### Table: minimum direct gaps of crystals that contain oxygen

The table lists the minimum direct gaps of 9 crystals that contain oxygen, calculated with r2SCAN+rVV10 in VASP. The crystal structures were relaxed with r2SCAN before these calculations. Unlike the other columns, the mean atomic mass follows from the formula alone.

```
crystal          structure  mean atomic mass (u)  minimum direct gap (eV)
MgO2                  Pa-3                 18.77                    4.688
Al2O3                 R-3c                 20.39                    7.133
Mg6ZnO7             I4/mmm                 23.09                    4.551
CaMgO2                Pmmn                 24.10                    5.006
ScNbO4                P2/c                 33.64                    4.027
Mg2Cd3O5              Imm2                 46.58                    0.929
AlAgW2O8              P2/c                 52.54                    2.419
LaLuO3                C2/m                 72.38                    4.391
SnPbO3    cubic perovskite                 74.78                    3.218
```

Of the crystals in the table, Al2O3 has the largest minimum direct gap, at 7.133 eV, and Mg2Cd3O5 has the smallest minimum direct gap, at 0.929 eV. As a rule, the minimum direct gap falls as the mean atomic mass rises, although individual crystals deviate. LaLuO3 is an exception to this: its mean atomic mass is higher than that of Mg2Cd3O5 (72.38 u against 46.58 u), yet its minimum direct gap is larger (4.391 eV against 0.929 eV).